Calculated mean nearest-neighbour distance, minimum optical phonon frequency and maximum zone-centre phonon frequency without LO shift of crystals of four elements

The table lists the mean nearest-neighbour distance, minimum optical phonon frequency and maximum zone-centre phonon frequency without LO shift of 8 crystals of four elements, calculated with BLYP in SIESTA 5.4.2. The mean atomic mass given in the table is obtained from the formula, not from the calculations.

```
crystal              mean nearest-neighbour distance (Å)  mean atomic mass (u)  min. optical phonon at Γ (cm⁻¹)  max. phonon at Γ, no LO shift (cm⁻¹)
AlB2PN2 (P3m1)                                    1.6818                    18                           171.28                                1008.5
MgNb2Pb3O9 (P-3m1)                                2.1693                    65                           −96.68                                 770.3
VAu2CS (P-6m2)                                    2.4054                    98                          −302.53                                 682.9
LaGa2BiO6 (R3)                                    2.0970                    58                           104.03                                 602.5
CsRbVF6 (F-43m)                                   2.1783                    43                          −736.38                                 564.8
ScCu2IN2 (I-4m2)                                  2.2381                    54                            93.90                                 487.3
Na2Li4HgPb (P4/mmm)                               3.0290                    60                            42.38                                 299.6
ZnPbSeS (R3m)                                     2.5488                    96                            37.41                                 297.5
```

There is a tendency for the maximum zone-centre phonon frequency without LO shift to be lower in crystals whose mean nearest-neighbour distance is larger. This does not hold for VAu2CS and CsRbVF6: VAu2CS has the larger mean nearest-neighbour distance of the two, 2.4054 Å compared with 2.1783 Å, while its maximum zone-centre phonon frequency without LO shift of 682.9 cm⁻¹ is higher than the 564.8 cm⁻¹ of CsRbVF6. The table reports imaginary phonon frequencies as negative values. Any such value means that the structure is unstable in its present form.